I calculated the mean nearest-neighbour distance, maximum zone-centre phonon frequency without LO shift, transverse speed of sound and estimated Vickers hardness of 17 crystals of space group Cm that contain arsenic with PET-OMat-S+D3(BJ), using UPET, and the values are collected in the table below.

| crystal | mean nearest-neighbour distance (Å) | max. phonon at Γ, no LO shift (cm⁻¹) | transverse speed of sound (km/s) | estimated Vickers hardness (GPa) |
|---|---|---|---|---|
| Al3B2SbAs4 | 2.268 | 666 | 2.8 | 5 |
| Ga3BSbAs3 | 2.309 | 547 | 2.6 | 6 |
| AlGa5As2P4 | 2.372 | 425 | 3.3 | 7 |
| Al5As4P | 2.418 | 423 | 3.4 | 6 |
| Al6SbAs3P2 | 2.420 | 415 | 3.3 | 6 |
| Al3SbAsP | 2.440 | 419 | 3.2 | 6 |
| AlGa2As3 | 2.456 | 374 | 2.9 | 6 |
| Al2Ga5InAs8 | 2.466 | 366 | 2.7 | 6 |
| GaIn4AsP4 | 2.486 | 349 | 2.6 | 5 |
| In4BSb3As2 | 2.490 | 552 | 2.1 | 4 |
| Al2In4SbAs5 | 2.561 | 325 | 2.3 | 4 |
| Al2InSb2As | 2.567 | 343 | 2.4 | 4 |
| GaIn2SbAs2 | 2.568 | 243 | 2.2 | 4 |
| GaIn5As6 | 2.569 | 235 | 2.2 | 4 |
| Al4GaSb4As | 2.581 | 345 | 2.6 | 5 |
| Ga2In2Sb3As | 2.609 | 229 | 2.1 | 4 |
| In3SbAs2 | 2.677 | 211 | 2.0 | 3 |

There is a loose tendency for crystals with a higher maximum zone-centre phonon frequency without LO shift to have a smaller mean nearest-neighbour distance. An exception I noticed is In4BSb3As2: its maximum zone-centre phonon frequency without LO shift of 552 cm⁻¹ is above the 415 cm⁻¹ of Al6SbAs3P2, but its mean nearest-neighbour distance, 2.490 Å, is larger than the 2.420 Å I get for Al6SbAs3P2. Of all the crystals here, Al3B2SbAs4 has the highest maximum zone-centre phonon frequency without LO shift, 666 cm⁻¹, and In3SbAs2 the lowest maximum zone-centre phonon frequency without LO shift, 211 cm⁻¹.